### Computed volume per atom and density for crystals of space group P6_3/mmc

The 13 crystals of space group P6_3/mmc in the table below were treated with r2SCAN in VASP, and their calculated volume per atom and density are listed. It should be borne in mind that the mean atomic mass is determined by the formula and not by the calculations.

```
crystal,volume per atom (Å³),mean atomic mass (u),density (g/cm³)
HfV4C3,11.178,52,7.8
LuAl3,18.443,64,5.8
Li2MgPb,22.354,61,4.6
AlC,11.340,19,2.9
CaMnO3,11.059,29,4.3
ScSn3,24.641,100,6.8
Li3N,8.435,9,1.7
NaLiS2,19.352,24,2.0
Ag2AuSn3,23.087,128,9.2
RuSi,16.765,65,6.4
AlCuSe2,21.938,62,4.7
CaRuO3,11.894,38,5.3
TiGe,21.387,60,4.7
```

A larger volume per atom is, on the whole, accompanied by a higher mean atomic mass. Li2MgPb and RuSi depart from this pattern: with 22.354 Å³ against 16.765 Å³, Li2MgPb has the larger volume per atom, yet its mean atomic mass of 61 u is lower than the 65 u found for RuSi. At 24.641 Å³, the volume per atom of ScSn3 is the largest in the set. The smallest value, 8.435 Å³, belongs to Li3N.